Each row is one of 8 crystals that contain bismuth, with its calculated minimum optical phonon frequency, Debye temperature and longitudinal speed of sound. The method was MACE-MPA-0, and the program was MACE 0.3.16.

\begin{tabular}{lrrrr}
\hline
crystal & structure & min. optical phonon at Γ (cm⁻¹) & elastic Debye temperature (K) & longitudinal speed of sound (km/s) \\
\hline
RbBiO2 & R-3m & -81 & 273.63 & 3.967 \\
AgSnBi & R-3m & 32 & 104.87 & 2.191 \\
GaBiO3 & C2/m & 40 & 282.89 & 4.421 \\
Bi2Sb2Te3Se3 & Pm & 25 & 106.88 & 2.155 \\
NaBiTe2 & Fdd2 & 30 & 142.36 & 2.367 \\
CaBi2O6 & P4\_2/mnm & 62 & 340.49 & 4.724 \\
MgTiBi2O6 & R-3 & 74 & 401.06 & 4.881 \\
CsNa2Bi & Heusler & 46 & 151.03 & 2.740 \\
\hline
\end{tabular}

Sort the rows by longitudinal speed of sound, and the minimum optical phonon frequency mostly rises along with it. Compare RbBiO2 with AgSnBi. The longitudinal speed of sound is 3.967 km/s for RbBiO2 and 2.191 km/s for AgSnBi. The minimum optical phonon frequency is -81 cm⁻¹ and 32 cm⁻¹. So RbBiO2 has the higher longitudinal speed of sound and yet the lower minimum optical phonon frequency. The minimum optical phonon frequency of MgTiBi2O6 is the highest here, at 74 cm⁻¹. That of RbBiO2 is the lowest, at -81 cm⁻¹. The table lists imaginary frequencies as negative numbers. A structure with such a mode is not stable as given.